Below are calculated mean nearest-neighbour distance and maximum zone-centre phonon frequency without LO shift for 9 crystals of space group Cmmm. Method: PET-OMat-S, program: UPET.

```
crystal    mean nearest-neighbour distance (Å)  max. phonon at Γ, no LO shift (cm⁻¹)
TiVO4                                     1.96                                   764
NbBrN                                     2.26                                   772
TiNbAl6                                   2.70                                   373
ZrHfTi2N4                                 2.21                                   625
NbV3O8                                    1.96                                   803
TiNbMo2                                   2.72                                   222
ZrTa                                      2.95                                   121
YFe2ReSi2                                 2.50                                   448
W3MoO12                                   1.92                                   975
```

Maximum zone-centre phonon frequency without LO shift and mean nearest-neighbour distance tend to move in opposite directions here. The crystals with a higher maximum zone-centre phonon frequency without LO shift mostly show a smaller mean nearest-neighbour distance. This does not hold for NbBrN and TiVO4, though: the maximum zone-centre phonon frequency without LO shift of NbBrN is higher (772 cm⁻¹ compared with 764 cm⁻¹), yet its mean nearest-neighbour distance is larger than that of TiVO4 (2.26 Å compared with 1.96 Å). Mean maximum zone-centre phonon frequency without LO shift: 847 cm⁻¹ for the 3 crystals that contain oxygen, 427 cm⁻¹ for all others.